Table of minimum direct gaps for crystals of space group P3m1

For 8 crystals of space group P3m1 I give here the minimum direct gaps. The values come from my own calculations with HSE06@PBE, run in GPAW 26.7.0. Before these calculations I relaxed the crystal structures with a different method, PBEsol. Mean atomic masses are taken from the formula of each crystal. They are not calculated results.

| crystal | minimum direct gap (eV) | mean atomic mass (u) |
|---|---|---|
| Al4GaBN6 | 4.81 | 22.71 |
| GaIn5P6 | 1.22 | 69.14 |
| MgCdHgS3 | 1.70 | 72.25 |
| MgZnTeSe | 2.54 | 74.06 |
| Zn2CdSe3 | 1.74 | 80.01 |
| Cd5HgSeS5 | 1.35 | 83.49 |
| MgCdHgSe3 | 1.09 | 95.70 |
| MgCdHgTe3 | 1.09 | 120.02 |

Where one crystal has a larger minimum direct gap than another, its mean atomic mass is usually lower. Zn2CdSe3 has a larger minimum direct gap than GaIn5P6 (1.74 eV against 1.22 eV), yet its mean atomic mass is higher: 80.01 u against 69.14 u. I compared the 5 crystals that contain cadmium with the remainder. Their mean minimum direct gap is 1.39 eV, that of the others 2.86 eV. I cannot tell from these calculations whether every one of these crystals can be made. Some are known only on paper.